Results for point defects in crystals that contain magnesium: distance to the site's neighbours and change in volume per atom

Below are 14 point defects in crystals that contain magnesium with their distance to the site's neighbours and change in volume per atom, each calculated with LDA using Quantum ESPRESSO.

| crystal | crystal structure | defect | mean distance to neighbours (Å) | change in volume (%) |
|---|---|---|---|---|
| MgBi2O6 | P4_2/mnm | 25% As | 1.85 | -6.770 |
| Li4Mg3Cd | R-3m | 16.7% Au | 2.93 | -5.021 |
| MgZnCd2O4 | P3m1 | Ga-doped, cell of 32 atoms | 1.86 | -1.682 |
| Mg6ZnS7 | R-3m | 16.7% Al | 2.48 | -0.283 |
| MgCdTe2 | P4/mmm | In-doped, cell of 32 atoms | 2.95 | 0.472 |
| MgS | P6_3mc | Hg-doped, cell of 32 atoms | 2.51 | 0.735 |
| Mg3Zn5O8 | Pm | 10% Ga | 1.88 | 0.918 |
| MgF2 | rutile | 25% O, −2.4% biaxial strain in the (001) plane | 1.99 | 1.276 |
| MgZnO2 | P3m1 | 16.7% Ga | 1.95 | 1.337 |
| Mg2TiO4 | P4_122 | Cl-doped, cell of 28 atoms | 2.41 | 3.653 |
| MgAl2InSi2 | Pmn2_1 | Sb-doped, cell of 24 atoms | 2.96 | 3.844 |
| Mg2ZnO3 | P-3m1 | 25% Al | 1.98 | 4.402 |
| Mg2Cu3Ag | R-3m | 16.7% Au | 2.58 | 4.406 |
| MgO | rock salt | 25% F | 2.16 | 12.531 |

The distance to the site's neighbours spans from 1.85 Å for MgBi2O6 with 25% As to 2.96 Å for Sb-doped MgAl2InSi2. We see no clear trend linking the change in volume per atom to the distance to the site's neighbours in this set. Taking only the 7 crystals that contain oxygen, the mean distance to the site's neighbours is 2.01 Å. The remaining crystals average 2.63 Å. The change in volume per atom of Mg2ZnO3 with 25% Al (4.402 %) is close to that of Mg2Cu3Ag with 16.7% Au (4.406 %), yet their distance to the site's neighbours differs clearly, at 1.98 Å and 2.58 Å.